In the table, 9 point defects in crystals that contain nitrogen are given with their change in volume per atom and distance to the site's neighbours, which were obtained from r2SCAN calculations in VASP.

```
crystal	crystal structure	defect	change in volume (%)	mean distance to neighbours (Å)
GaN	rock salt	12.5% Co	-2.08	2.07
ZrMoN2	P-6	16.7% Pb	2.26	2.42
Ge2SiN4	P2_1/m	B-doped, cell of 28 atoms	-3.69	1.62
AlN	wurtzite	Ge-doped, cell of 36 atoms	1.66	2.04
Hf3N4	I-43d	8.33% Mn	-0.16	2.33
Ti4AlN3	P6_3/mmc	16.7% As	7.77	2.66
HfN	rock salt	P-doped, cell of 32 atoms	3.41	2.41
ScInN2	P3m1	Sn-doped, cell of 36 atoms	1.66	2.09
AlGa2PN2	Cm	12.5% Hg	2.35	2.31
```

A tendency can be seen for the change in volume per atom to be larger in crystals whose distance to the site's neighbours is larger. An exception is found for Hf3N4 with 8.33% Mn and Ge-doped AlN: the distance to the site's neighbours of Hf3N4 with 8.33% Mn is larger (2.33 Å against 2.04 Å), yet its change in volume per atom is smaller (-0.16 % against 1.66 %). The distance to the site's neighbours of Ti4AlN3 with 16.7% As, 2.66 Å, is the largest value in the table. At the other end, 1.62 Å is obtained for B-doped Ge2SiN4.